The values below were calculated, not measured. They cover effective hole mass, minimum direct gap and volume per atom for 12 crystals of four elements and were obtained with r2SCAN in VASP 6.6.1.

| crystal | structure | hole mass (mₑ) | minimum direct gap (eV) | volume per atom (Å³) |
|---|---|---|---|---|
| La2YAl3O9 | Cmmm | 0.86 | 4.039 | 10.550 |
| K3NaTe2O6 | P-3 | 2.09 | 4.215 | 18.289 |
| KScTi2O6 | P4/mmm | 1.40 | 2.296 | 11.308 |
| ScIn3Bi2N6 | C2 | 0.31 | 0.788 | 13.949 |
| RbTiCuN2 | P-4m2 | 1.50 | 1.387 | 16.732 |
| BaAg2SnS4 | I222 | 0.46 | 1.290 | 25.376 |
| BeCdSeS | Pmm2 | 0.40 | 2.034 | 20.904 |
| Al7Sb2As2P3 | R3m | 0.28 | 1.113 | 23.561 |
| Mg3Zn3TeS5 | P3m1 | 0.33 | 0.992 | 22.565 |
| ZnCd2WN4 | Pc | 1.29 | 1.943 | 14.283 |
| Zn2CdHg3S6 | P3m1 | 0.29 | 0.598 | 23.747 |
| SrTiAl2O6 | P4/mmm | 0.67 | 1.018 | 9.813 |

The minimum direct gap ranged from 0.598 eV for Zn2CdHg3S6 to 4.215 eV for K3NaTe2O6. A tendency showed between minimum direct gap and effective hole mass: the two mostly rose together. The comparison of La2YAl3O9 with RbTiCuN2 ran the other way. With 4.039 eV against 1.387 eV, La2YAl3O9 had the larger minimum direct gap, yet its effective hole mass of 0.86 mₑ was smaller than the 1.50 mₑ of RbTiCuN2. Of the crystals listed, 4 contain oxygen. Their mean minimum direct gap was 2.892 eV, that of the others 1.268 eV.